For 17 crystals that contain lutetium, the minimum direct gap and effective hole mass were calculated with PBE, using the unnamed plane-wave code, and are collected in the table that follows. Unlike the other columns, the mean atomic mass is not calculated but obtained from the formula of each crystal.

| crystal | structure | minimum direct gap (eV) | hole mass (mₑ) | mean atomic mass (u) |
|---|---|---|---|---|
| LuAl2GaO6 | R3 | 4.1 | 1.795 | 39.5 |
| RbKLu2S4 | C2/m | 2.4 | 0.511 | 75.3 |
| LuNbSiGeO8 | I-4m2 | 3.0 | 5.750 | 41.4 |
| LuAgSeS | I4_1md | 1.6 | 0.542 | 98.5 |
| LaLuO3 | R-3c | 3.9 | 0.908 | 72.4 |
| LuB3O6 | C2 | 5.3 | 2.538 | 30.3 |
| LuCuSeS | I4_1md | 1.4 | 0.716 | 87.4 |
| LuHS | P4/nmm | 0.4 | 0.717 | 69.3 |
| LaLuTa2S8 | Cm | 0.8 | 2.168 | 77.7 |
| LuYAl2O6 | P4/mmm | 3.6 | 0.750 | 41.4 |
| LuYAl2O6 | Imm2 | 4.5 | 1.039 | 41.4 |
| NaLuS2 | R-3m | 3.3 | 0.507 | 65.5 |
| LuScTa2O8 | C2 | 4.0 | 2.095 | 59.2 |
| LuInO3 | R-3c | 1.4 | 0.640 | 67.6 |
| Lu4NbAlO10 | Cc | 3.6 | 6.706 | 61.2 |
| LaLuAl2O6 | I-42m | 3.9 | 1.122 | 46.4 |
| LuSc2AlO6 | R3 | 4.5 | 1.966 | 38.8 |

On the whole, crystals with a larger minimum direct gap have a lower mean atomic mass. One exception is LaLuO3. Its minimum direct gap of 3.9 eV exceeds the 3.0 eV of LuNbSiGeO8, while its mean atomic mass, at 72.4 u, is higher than that of LuNbSiGeO8, at 41.4 u.

The minimum direct gap is largest for LuB3O6, which reaches 5.3 eV, and smallest for LuHS, which has 0.4 eV. The 6 crystals that contain sulfur have a mean minimum direct gap of 1.6 eV, the others one of 3.8 eV.